For this part of the report, 12 hafnium-doped crystals were calculated with PBEsol in VASP 6.6.1, and their substitution energy, change in volume per atom and maximum atomic spin moment are given in the table.

```
crystal    crystal structure                                                               defect  substitution energy (eV)  change in volume (%)  max. spin moment of an atom (μB)
TiAlCoAg                P4mm  Hf-doped, −3.6% biaxial strain in the (001) plane, cell of 32 atoms                       0.2                  0.70                             0.005
Li2TaSbO6                 R3                                           Hf-doped, cell of 40 atoms                       0.9                  1.13                             0.075
LiBiO3                   R3c                                           Hf-doped, cell of 40 atoms                      -6.2                 -0.43                             0.084
Li2NbAsO6                 R3                                           Hf-doped, cell of 40 atoms                       0.5                  0.72                             0.092
LuYTa2O8                  C2                                           Hf-doped, cell of 24 atoms                       0.9                  0.39                             0.161
Sc2TaNbO8                 P2                                           Hf-doped, cell of 24 atoms                       1.0                  0.65                             0.301
Y2AlGaO6                  R3                                           Hf-doped, cell of 40 atoms                       1.9                 -1.22                             0.319
InP              zinc blende                                           Hf-doped, cell of 32 atoms                       0.3                 -0.06                             0.346
NbAlO4                  C2/m                                           Hf-doped, cell of 36 atoms                       0.6                  0.97                             0.381
La2TiZnO6                R-3                                           Hf-doped, cell of 30 atoms                       1.9                  0.18                             0.425
CaTaFe4                F-43m                                           Hf-doped, cell of 24 atoms                      -0.7                  0.69                             1.667
VBO3                    R-3c                                           Hf-doped, cell of 40 atoms                      -2.8                  2.85                             2.051
```

Within this set of crystals, change in volume per atom and maximum atomic spin moment showed no clear connection. The defects were neutral, and their energies were taken for atoms exchanged with the pure elements.